Calculations with SCAN in GPAW were performed for 8 crystals of two elements, and the resulting density of states near the Fermi level, net spin moment per atom and degree of spin polarisation near the Fermi level are collected in the table below. Relaxation of the crystal structures had been carried out with PBEsol in advance.

\begin{tabular}{lrrr}
\hline
crystal & DOS within 0.2 eV of the Fermi level (states/eV per atom) & net moment per atom (μB) & degree of spin polarisation (\%) \\
\hline
MnAu (CsCl type) & 0.40 & 2.1 & 30.6 \\
Co3Ge2 (P-6m2) & 0.62 & 0.6 & 31.7 \\
Fe2Pd (I4/mmm) & 0.83 & 2.1 & 66.1 \\
CoCu (CsCl type) & 0.82 & 0.9 & 63.4 \\
MnGe (P2\_13) & 0.37 & 1.1 & 29.8 \\
MnPb (P2\_13) & 0.65 & 1.9 & 44.8 \\
CoPd (P4/mmm) & 0.77 & 1.2 & 64.9 \\
CoPd (CsCl type) & 0.73 & 1.2 & 77.8 \\
\hline
\end{tabular}

The lowest density of states near the Fermi level is obtained for MnGe, with 0.37 states/eV per atom, and the highest for Fe2Pd, with 0.83 states/eV per atom. As a rule, the crystals with the higher density of states near the Fermi level are also those with the higher degree of spin polarisation near the Fermi level. CoCu and CoPd (CsCl type) run against this tendency. Although CoCu has the higher density of states near the Fermi level (0.82 states/eV per atom, compared with 0.73 states/eV per atom for CoPd (CsCl type)), its degree of spin polarisation near the Fermi level of 63.4 % is lower than the 77.8 % of CoPd (CsCl type). For the 3 crystals that contain manganese, the mean density of states near the Fermi level is 0.47 states/eV per atom. For the remaining crystals it is 0.75 states/eV per atom.